Below are 10 crystals of space group P4/mmm that contain ruthenium with their density of states near the Fermi level and Fermi velocity. The values come from LDA calculations in FLEUR. Structural relaxation had been carried out beforehand with PBE. The mean atomic mass column is obtained from the formula, not from the calculations.

| crystal | mean atomic mass (u) | DOS within 0.2 eV of the Fermi level (states/eV per atom) | mean Fermi velocity (×10⁵ m/s) |
|---|---|---|---|
| VRuN2 | 45 | 0.983 | 2.510 |
| Al2CuRu | 55 | 0.310 | 6.474 |
| AlCu2Ru | 64 | 0.685 | 3.203 |
| Ru2SiGe | 76 | 0.172 | 8.169 |
| NbAlRu2 | 81 | 0.317 | 4.379 |
| TiNbRu2 | 86 | 0.808 | 3.363 |
| ZrCrRu2 | 86 | 1.146 | 2.144 |
| TiRu2Mo | 86 | 0.783 | 4.222 |
| ZrNbRu2 | 97 | 0.908 | 3.225 |
| ZrRu2W | 119 | 1.015 | 3.362 |

There is a general tendency for the density of states near the Fermi level to decrease as the Fermi velocity increases. The tendency does not hold for TiNbRu2 and AlCu2Ru. Although TiNbRu2 has the higher Fermi velocity of the two (3.363 ×10⁵ m/s, 3.203 ×10⁵ m/s), its density of states near the Fermi level of 0.808 states/eV per atom is higher than the 0.685 states/eV per atom of AlCu2Ru. Averaged over the 3 crystals that contain zirconium, the density of states near the Fermi level is 1.023 states/eV per atom, against 0.580 states/eV per atom for the rest. The density of states near the Fermi level ranges from 0.172 states/eV per atom for Ru2SiGe to 1.146 states/eV per atom for ZrCrRu2.